# Crystals of space group Pm: formation energies

For 10 crystals of space group Pm, the table gives the formation energies as calculated with PBEsol in Quantum ESPRESSO. The mean atomic mass follows from the formula alone and was not calculated.

\begin{tabular}{lrr}
\hline
crystal & mean atomic mass (u) & formation energy (eV/atom) \\
\hline
CoPtSi2 & 78 & -0.70 \\
ZrHf2CN2 & 81 & -1.68 \\
Ti7PdSi8 & 42 & -0.75 \\
Mg3Zn5O8 & 33 & -1.93 \\
Cd3Pd3Sb2 & 113 & -0.26 \\
Al5CoCuIrRu2 & 65 & -0.65 \\
LiAg5Ge2 & 86 & -0.05 \\
GaIn5Sb3AsP2 & 95 & -0.10 \\
In2AsP & 84 & -0.20 \\
Ga3InSb2As2 & 90 & -0.16 \\
\hline
\end{tabular}

A higher mean atomic mass tends to go with a higher formation energy. One exception is Cd3Pd3Sb2 compared with LiAg5Ge2: a higher mean atomic mass (113 u against 86 u), but a lower formation energy (-0.26 eV/atom against -0.05 eV/atom). Averaged over the 3 crystals that contain indium, the formation energy is -0.15 eV/atom. For the others it is -0.86 eV/atom. The highest formation energy belongs to LiAg5Ge2 at -0.05 eV/atom, the lowest formation energy to Mg3Zn5O8 at -1.93 eV/atom.